This table brings together the lattice parameter a and maximum zone-centre phonon frequency without LO shift of 8 crystals of space group P-43m that contain bromine. The numbers come from calculations with PBEsol in VASP 6.6.1.

```
crystal    a (Å)  max. phonon at Γ, no LO shift (cm⁻¹)
Cs4BrN    7.3485                                223.68
Li4BrN    4.9496                                733.48
Na3LiBr4  6.3494                                295.82
Cu3AgBr4  5.7235                                169.41
Mg4GeBr4  6.3918                                266.99
Ba4GeBr4  7.4535                                129.29
Ca4GeBr4  6.7715                                208.99
Ag4BrN    5.1634                                587.83
```

As a rule, though not without exceptions, a crystal with a larger lattice parameter a in this table has a lower maximum zone-centre phonon frequency without LO shift. Not every crystal fits, though. Cs4BrN has a lattice parameter a of 7.3485 Å against 5.7235 Å for Cu3AgBr4, but its maximum zone-centre phonon frequency without LO shift, at 223.68 cm⁻¹, is higher than the 169.41 cm⁻¹ of Cu3AgBr4.